On the band gaps of crystals that contain bismuth

For 7 crystals that contain bismuth, the band gaps were calculated with HSE06 using the unnamed plane-wave code, and the results are gathered in the following table. The crystal structures used in these calculations had previously been relaxed with PBE. It should be kept in mind that the mean atomic mass is determined by the formula and is not an outcome of the calculations. These results say nothing about whether each crystal can be made in practice, and some of the structures considered are purely hypothetical.

```
crystal,structure,band gap (eV),mean atomic mass (u)
ScBiO3,I4/mcm,1.777,60.4
MgSnBi2O6,Cm,4.106,65.7
InGeBiSe4,I-4m2,0.000,101.8
AlBiO3,R3m,3.926,56.8
LiZr2BiO6,P4/mmm,3.056,49.4
RbBiO2,C2/c,3.163,81.6
LiHf2BiO6,P4/mmm,3.144,66.9
```

Of all the crystals listed, MgSnBi2O6 shows the largest band gap (4.106 eV), while the smallest band gap belongs to InGeBiSe4 (0.000 eV). The mean atomic mass offers little guidance as to the band gap here, since the two show no clear connection across the table.